### Effective electron mass, minimum direct gap, elastic constant C44 and elastic constant C33 of crystals of space group P-4m2 from calculation

Below are the calculated effective electron mass, minimum direct gap, elastic constant C44 and elastic constant C33 of 10 crystals of space group P-4m2. All values come from r2SCAN calculations in GPAW 26.7.0.

```
crystal      electron mass (mₑ)  minimum direct gap (eV)  C44 (GPa)  C33 (GPa)
CsKMgS2                   0.435                    2.728       7.86      54.26
CsKMgSe2                  0.318                    2.275       6.38      47.81
Al4As3P                   0.308                    1.805      59.79     121.49
CsKMgTe2                  0.272                    2.012       5.01      38.10
CdZnS2                    0.174                    1.919      34.30      93.60
MgZn3Se4                  0.148                    2.166      34.52      84.43
LiGa3As2Se2               0.114                    1.217      28.87      72.42
ZnCdSe2                   0.109                    1.303      29.01      78.31
ZnCdTe2                   0.102                    1.378      25.56      62.58
Zn3HgSe4                  0.092                    1.000      33.06      83.91
```

Among these crystals, the elastic constant C44 is highest for Al4As3P, at 59.79 GPa, and lowest for CsKMgTe2, at 5.01 GPa. The elastic constant C33 and the elastic constant C44 tend to rise together: a higher elastic constant C33 usually comes with a higher elastic constant C44.

The tendency fails for CdZnS2 and MgZn3Se4. Although CdZnS2 has the higher elastic constant C33, 93.60 GPa against 84.43 GPa, its elastic constant C44 of 34.30 GPa is lower than the 34.52 GPa of MgZn3Se4. A mean elastic constant C44 of 6.42 GPa is found for the 3 crystals that contain potassium, against 35.02 GPa for the remaining ones. The series CsKMgS2 7.86 GPa, CsKMgSe2 6.38 GPa, CsKMgTe2 5.01 GPa differs in one element only, taken down its group, and the elastic constant C44 decreases throughout.